**Distance to the site's neighbours, maximum atomic spin moment, gap between filled and empty levels and change in volume per atom for a set of hafnium-doped crystals that contain oxygen**

For 10 hafnium-doped crystals that contain oxygen, the distance to the site's neighbours, maximum atomic spin moment, gap between filled and empty levels and change in volume per atom below were computed with r2SCAN using VASP.

| crystal | crystal structure | defect | mean distance to neighbours (Å) | max. spin moment of an atom (μB) | gap between filled and empty levels (eV) | change in volume (%) |
|---|---|---|---|---|---|---|
| YAsO4 | I4_1/a | Hf-doped, cell of 24 atoms | 2.2290 | 0.3 | 1.04 | −2.15 |
| NbAlO4 | C2/m | Hf-doped, cell of 36 atoms | 2.0588 | 0.6 | 0.89 | 1.02 |
| YAlO3 | R32 | Hf-doped, cell of 40 atoms | 2.1386 | 0.4 | 0.88 | −1.03 |
| Y2TaNbO8 | C2 | Hf-doped, cell of 24 atoms | 2.2178 | 0.7 | 0.50 | −3.18 |
| LuYTa2O8 | P2 | Hf-doped, cell of 24 atoms | 2.0959 | 0.2 | 0.03 | 0.02 |
| Li2TaSbO6 | R3 | Hf-doped, cell of 40 atoms | 2.0585 | 0.1 | 0.00 | 1.13 |
| VMnCuO4 | Cmcm | Hf-doped, cell of 28 atoms | 1.9452 | 4.4 | 0.00 | 1.47 |
| Li2NbBiO6 | R3 | Hf-doped, cell of 40 atoms | 2.0875 | 0.1 | 0.00 | 0.29 |
| YVO4 | I4_1/a | Hf-doped, cell of 24 atoms | 1.9608 | 0.2 | 0.00 | 2.52 |
| LiBiO3 | R3c | Hf-doped, cell of 40 atoms | 2.0772 | 0.1 | 0.00 | −0.32 |

Similar in distance to the site's neighbours, at 2.2290 Å and 2.2178 Å, Hf-doped YAsO4 and Hf-doped Y2TaNbO8 differ clearly in gap between filled and empty levels, at 1.04 eV and 0.50 eV. Crystals with a larger distance to the site's neighbours mostly have a larger gap between filled and empty levels as well. Hf-doped LuYTa2O8 goes against this: its distance to the site's neighbours is larger than that of Hf-doped NbAlO4 (2.0959 Å against 2.0588 Å), yet its gap between filled and empty levels is smaller (0.03 eV against 0.89 eV). Averaged over the 3 crystals that contain lithium, the gap between filled and empty levels is 0.00 eV, against 0.48 eV for the remainder.